Here we summarize revPBE calculations in FLEUR MaX-R8.1 of the minimum direct gap and effective electron mass for 9 crystals of three elements. We took the structures as relaxed with PBEsol and did not relax them again.

| crystal | minimum direct gap (eV) | electron mass (mₑ) |
|---|---|---|
| CsRbF2 (P4/mmm) | 5.71 | 0.45 |
| CsKF2 (P4/mmm) | 5.61 | 0.49 |
| CsNaF2 (P4/mmm) | 4.52 | 0.54 |
| Mg4HfN4 (P-43m) | 2.82 | 0.38 |
| Al2AsP (R3m) | 2.30 | 0.32 |
| CsAgF2 (P4/mmm) | 2.01 | 0.45 |
| Sc3GaN4 (C2/m) | 1.35 | 0.33 |
| LaTeF (P4/nmm) | 0.57 | 0.43 |
| Zn2TeS (P3m1) | 0.43 | 0.15 |

- Of all the crystals listed, CsRbF2 has the largest minimum direct gap (5.71 eV) and Zn2TeS the smallest (0.43 eV).
- There is a tendency for the minimum direct gap and the effective electron mass to rise together, so a larger minimum direct gap usually comes with a larger effective electron mass.
- The trend does not hold for Al2AsP and LaTeF. With 2.30 eV against 0.57 eV, Al2AsP has the larger minimum direct gap, and still its effective electron mass, at 0.32 mₑ, is smaller than that of LaTeF, at 0.43 mₑ.
- CsRbF2 and CsNaF2 also go against the tendency. The minimum direct gap of CsRbF2 is larger (5.71 eV against 4.52 eV), but its effective electron mass (0.45 mₑ) is smaller than that of CsNaF2 (0.54 mₑ).
- If we split the table, the 4 crystals that contain caesium come to a mean minimum direct gap of 4.46 eV, compared with 1.49 eV for the remaining ones.